# Calculated Poisson's ratio, bulk modulus and longitudinal speed of sound of crystals of three elements

The following table gives calculated values for the Poisson's ratio, bulk modulus and longitudinal speed of sound of 14 crystals of three elements. All values come from PBEsol+D3(BJ) calculations performed in SIESTA.

| crystal | Poisson's ratio | bulk modulus (GPa) | longitudinal speed of sound (km/s) |
|---|---|---|---|
| GeSiC2 (P3m1) | 0.18 | 207 | 9.619 |
| SrMg3O4 (Pm-3m) | 0.20 | 125 | 7.928 |
| SrMgO2 (P4/mmm) | 0.22 | 118 | 7.161 |
| Sr3MgO4 (Pm-3m) | 0.23 | 108 | 6.513 |
| AlInP2 (P3m1) | 0.30 | 78 | 5.825 |
| In3BP4 (P-43m) | 0.29 | 85 | 5.426 |
| Mg3CdS4 (P-43m) | 0.38 | 60 | 5.335 |
| CdZnS2 (P-4m2) | 0.38 | 87 | 4.981 |
| Ca4Te3Se (Pm-3m) | 0.24 | 49 | 4.468 |
| MgCd3S4 (P-43m) | 0.39 | 62 | 4.386 |
| In3As2P (Imm2) | 0.30 | 63 | 4.318 |
| Na2BrCl (P4/mmm) | 0.27 | 30 | 4.234 |
| Na4Br3Cl (Pm-3m) | 0.26 | 27 | 3.825 |
| Na5Li3Te4 (P-43m) | 0.30 | 25 | 3.504 |

As a rule, those crystals whose bulk modulus is higher also have a longitudinal speed of sound that is higher. An exception is CdZnS2 compared with AlInP2. Its bulk modulus is higher: 87 GPa versus 78 GPa. Its longitudinal speed of sound is lower: 4.981 km/s versus 5.825 km/s.